# Table of minimum direct gap, Young's modulus, bulk modulus and transverse speed of sound for crystals that contain tin

For 10 crystals that contain tin, minimum direct gap, Young's modulus, bulk modulus and transverse speed of sound were calculated with r2SCAN using the unnamed code and are tabulated below.

```
crystal	minimum direct gap (eV)	Young's modulus (GPa)	bulk modulus (GPa)	transverse speed of sound (km/s)
CsSnCl3 (cubic perovskite)	1.03	28.79	26	1.8
SiGeSnO6 (P1)	3.83	50.23	33	2.2
SnSe2 (Fd-3m)	0.80	58.59	37	2.1
Sn2SeS3 (R-3m)	1.08	69.13	43	2.5
SnS2 (Fd-3m)	1.61	73.15	45	2.6
ZnSnP2 (I-42d)	1.25	109.36	74	3.1
Si3Sn (C2/m)	0.53	130.66	79	3.8
Si13Sn (R3)	1.63	155.51	91	4.8
Sr4GeSnO8 (C2/m)	3.53	191.56	130	3.6
WSn2 (P6_422)	0.54	197.57	146	2.5
```

WSn2 has the highest Young's modulus (197.57 GPa), CsSnCl3 the lowest Young's modulus (28.79 GPa). The sequence by bulk modulus and the sequence by Young's modulus are identical.